Computed density, Young's modulus and Debye temperature of selected crystals that contain carbon

We report calculated density, Young's modulus and Debye temperature for 10 crystals that contain carbon. Calculations used SevenNet-l3i5 in SevenNet.

| crystal | structure | density (g/cm³) | Young's modulus (GPa) | elastic Debye temperature (K) |
|---|---|---|---|---|
| TaNbC2 | P4/mmm | 10.91 | 414.46 | 569 |
| HfVSiC | R3m | 8.31 | 198.21 | 420 |
| Nb2VCN2 | I4mm | 7.27 | 302.59 | 606 |
| ZrTi2C | Cmmm | 5.20 | 77.10 | 311 |
| ZrSi2Ge2C | Imm2 | 4.48 | 26.05 | 181 |
| Zr2TaSi9C12 | P31m | 4.45 | 202.89 | 608 |
| Si4Ge3SnC2 | Cm | 4.45 | 88.16 | 348 |
| NbSi2C3 | Imm2 | 4.43 | 180.87 | 578 |
| Si7SnC8 | P3m1 | 3.82 | 292.35 | 816 |
| TiAl4C4 | P-3m1 | 3.33 | 270.01 | 843 |

Crystals with a higher Young's modulus tend to have a higher Debye temperature. For TaNbC2 and Zr2TaSi9C12 the trend does not hold: TaNbC2 has the higher Young's modulus (414.46 GPa, 202.89 GPa for Zr2TaSi9C12), and its Debye temperature of 569 K is lower than the 608 K of Zr2TaSi9C12.

Another exception concerns Nb2VCN2 and TiAl4C4. Although Nb2VCN2 has the higher Young's modulus of the two (302.59 GPa against 270.01 GPa), the Debye temperature of Nb2VCN2 is lower (606 K against 843 K). Among the listed crystals, Debye temperature is highest for TiAl4C4 (843 K) and lowest for ZrSi2Ge2C (181 K).